Listed below are the volume per atom and maximum atomic spin moment of 12 crystals that contain nickel. All values were calculated with PBE using CP2K.

```
crystal            volume per atom (Å³)  max. spin moment of an atom (μB)
NiO (rock salt)                   9.522                              1.62
NaNiO2 (R-3m)                    10.204                              0.82
NaNiO2 (C2/m)                    10.280                              0.78
MnNi2Si (Heusler)                11.631                              3.67
NiH4Cl2O2 (C2/m)                 12.585                              1.56
NiPt (P4/mmm)                    13.411                              0.76
GaFeNiPt (F-43m)                 13.557                              3.17
YNi5 (P6/mmm)                    13.752                              0.37
NiPt2RuSi4 (Pm)                  14.278                              0.00
NiAg (Cmmm)                      14.531                              0.42
Al5NiW2 (P4/mmm)                 14.598                              0.00
LaNi4Cu (P-6m2)                  14.827                              0.23
```

NiPt and GaFeNiPt have nearly the same volume per atom (13.411 Å³ and 13.557 Å³), but their maximum atomic spin moment differs clearly (0.76 μB and 3.17 μB). A tendency is seen for the maximum atomic spin moment to be smaller in crystals whose volume per atom is larger.

This does not hold for GaFeNiPt and NaNiO2 (C2/m). The volume per atom of GaFeNiPt is larger, 13.557 Å³ against 10.280 Å³, while its maximum atomic spin moment is larger, 3.17 μB against 0.78 μB. MnNi2Si and NiO also run counter to the tendency, since for MnNi2Si a larger volume per atom (11.631 Å³ vs. 9.522 Å³ for NiO) is accompanied by a larger maximum atomic spin moment (3.67 μB vs. 1.62 μB for NiO).